### A worked example: mean nearest-neighbour distance, bulk modulus, Young's modulus and density in crystals that contain lithium

Each row of the table is one of 16 crystals that contain lithium, and the columns give the mean nearest-neighbour distance, bulk modulus, Young's modulus and density. These values were obtained by calculation with SevenNet-l3i5 in SevenNet 0.13.0.

<table>
<tr><th>crystal</th><th>structure</th><th>mean nearest-neighbour distance (Å)</th><th>bulk modulus (GPa)</th><th>Young's modulus (GPa)</th><th>density (g/cm³)</th></tr>
<tr><td>Li3SbTe3S</td><td>R3m</td><td>2.55</td><td>11.30</td><td>13.5</td><td>3.3</td></tr>
<tr><td>Li12AgHg3</td><td>Pm-3m</td><td>2.81</td><td>21.22</td><td>18.8</td><td>4.7</td></tr>
<tr><td>Sr4Li4AlSn3</td><td>P3m1</td><td>3.11</td><td>26.40</td><td>35.6</td><td>3.7</td></tr>
<tr><td>LiSiBSe4</td><td>I-4</td><td>2.20</td><td>30.03</td><td>43.9</td><td>3.8</td></tr>
<tr><td>NaLiS</td><td>half-Heusler</td><td>2.68</td><td>32.18</td><td>31.3</td><td>1.7</td></tr>
<tr><td>Li3AgH4F8</td><td>R-3m</td><td>1.41</td><td>41.56</td><td>32.7</td><td>2.8</td></tr>
<tr><td>Na3LiB4O8</td><td>P1</td><td>1.57</td><td>41.89</td><td>50.4</td><td>2.0</td></tr>
<tr><td>Li2GaInO4</td><td>C222_1</td><td>1.92</td><td>70.95</td><td>76.4</td><td>4.2</td></tr>
<tr><td>LiBiO2</td><td>P6_3/mmc</td><td>1.97</td><td>82.57</td><td>45.3</td><td>5.9</td></tr>
<tr><td>LiZrSiAs</td><td>P4/nmm</td><td>2.64</td><td>88.69</td><td>123.2</td><td>4.9</td></tr>
<tr><td>Li2PbTeO6</td><td>R3</td><td>1.99</td><td>98.24</td><td>150.6</td><td>6.5</td></tr>
<tr><td>LiTa2AgO6</td><td>R3</td><td>2.02</td><td>105.78</td><td>141.2</td><td>8.0</td></tr>
<tr><td>SrLi2TaNbO7</td><td>P4/mmm</td><td>2.06</td><td>108.95</td><td>167.4</td><td>5.5</td></tr>
<tr><td>LiTaO3</td><td>R3c</td><td>1.96</td><td>120.28</td><td>179.0</td><td>7.2</td></tr>
<tr><td>Li2TaPO6</td><td>P4/m</td><td>1.89</td><td>168.73</td><td>295.1</td><td>5.5</td></tr>
<tr><td>KLiTa2O6</td><td>Fm-3m</td><td>2.16</td><td>191.23</td><td>270.7</td><td>6.6</td></tr>
</table>

Of all the crystals listed, Li2TaPO6 has the highest Young's modulus and Li3SbTe3S the lowest Young's modulus, with 295.1 GPa and 13.5 GPa. Sort the rows by Young's modulus and the bulk modulus mostly climbs along with it, so a higher Young's modulus usually means a higher bulk modulus. Not every pair follows this rule. Sr4Li4AlSn3 has a higher Young's modulus than NaLiS (35.6 GPa against 31.3 GPa), yet its bulk modulus is lower: 26.40 GPa against 32.18 GPa.